Runs with r2SCAN in VASP 6.6.1 give the band gap and formation energy of 7 crystals of space group P2_13 that contain antimony shown below. Unlike the other values, the mean atomic mass follows directly from the formula.

```
crystal  mean atomic mass (u)  band gap (eV)  formation energy (eV/atom)
AuSnSb                 145.81           0.00                     -0.1067
NiSbS                   70.84           0.00                     -0.3634
PdSbTe                 118.59           0.00                     -0.3840
PdSbSe                 102.38           0.00                     -0.4498
RhSbSe                 101.21           0.88                     -0.6431
RhSbS                   85.58           1.10                     -0.6857
IrSbSe                 130.98           1.46                     -0.5593
```

The highest formation energy belongs to AuSnSb (-0.1067 eV/atom), the lowest to RhSbS (-0.6857 eV/atom). Sorting by formation energy roughly reverses the order by band gap: the higher the formation energy, the smaller the band gap, on the whole. Exceptions exist, among them IrSbSe and RhSbSe. The formation energy of IrSbSe is higher (-0.5593 eV/atom versus -0.6431 eV/atom), while its band gap is larger (1.46 eV versus 0.88 eV). The 3 crystals that contain selenium have a mean formation energy of -0.5507 eV/atom, the rest -0.3850 eV/atom.